**Calculated formation energy, band gap, density and lattice parameter a of crystals of space group P4mm that contain oxygen**

Below are calculated values of formation energy, band gap, density and lattice parameter a for 8 crystals of space group P4mm that contain oxygen. All calculations used rSCAN in VASP 6.6.1. These calculations do not show whether all of these crystals can be made. Some exist only on paper.

```json
[
  {"crystal": "BaTiO3", "formation energy (eV/atom)": -3.422, "band gap (eV)": 2.163, "density (g/cm³)": 5.94, "a (Å)": 3.9849},
  {"crystal": "ZrSnO3", "formation energy (eV/atom)": -2.663, "band gap (eV)": 1.565, "density (g/cm³)": 5.95, "a (Å)": 4.0656},
  {"crystal": "HfPbO3", "formation energy (eV/atom)": -2.862, "band gap (eV)": 2.687, "density (g/cm³)": 10.22, "a (Å)": 4.1066},
  {"crystal": "HfTiPb2O6", "formation energy (eV/atom)": -2.750, "band gap (eV)": 2.751, "density (g/cm³)": 9.17, "a (Å)": 5.6267},
  {"crystal": "Ba2TiSnO6", "formation energy (eV/atom)": -2.993, "band gap (eV)": 2.997, "density (g/cm³)": 6.61, "a (Å)": 5.7203},
  {"crystal": "HfSnPb2O6", "formation energy (eV/atom)": -2.288, "band gap (eV)": 2.853, "density (g/cm³)": 9.72, "a (Å)": 5.7665},
  {"crystal": "ZrSnPb2O6", "formation energy (eV/atom)": -2.237, "band gap (eV)": 2.769, "density (g/cm³)": 8.52, "a (Å)": 5.7911},
  {"crystal": "NbSnPb2O6", "formation energy (eV/atom)": -1.892, "band gap (eV)": 0.000, "density (g/cm³)": 8.41, "a (Å)": 5.8128}
]
```

Sorting by formation energy shows a tendency: a higher formation energy is usually paired with a larger lattice parameter a. The tendency does not hold for ZrSnO3 and Ba2TiSnO6. Although ZrSnO3 has the higher formation energy, −2.663 eV/atom against −2.993 eV/atom, its lattice parameter a of 4.0656 Å is smaller than the 5.7203 Å of Ba2TiSnO6. The lattice parameter a is largest for NbSnPb2O6, at 5.8128 Å, and smallest for BaTiO3, at 3.9849 Å.